Numerical results for crystals of two elements: volume per atom and density

For 9 crystals of two elements, the volume per atom and density were calculated with SevenNet-l3i5, using SevenNet, and are listed below. The mean atomic mass follows from the chemical formula and is not a result of the calculations.

```
crystal  structure  volume per atom (Å³)  mean atomic mass (u)  density (g/cm³)
Si9C          Imm2                18.316                 26.48              2.4
Y2O3         P-3m1                13.932                 45.16              5.4
CrB       I4_1/amd                 8.371                 31.40              6.2
Mn2As       P4/nmm                13.789                 61.60              7.4
NiTe2    CdI2 type                23.086                104.63              7.5
NbSb2         C2/m                23.087                112.14              8.1
Pt2Ge        P-62m                15.914                154.26             16.1
PdPt4         R-3m                15.652                177.35             18.8
FePt5        P-3m1                14.845                171.87             19.2
```

The volume per atom and the mean atomic mass appear unrelated in these data. The volume per atom is largest for NbSb2, at 23.087 Å³, and smallest for CrB, at 8.371 Å³.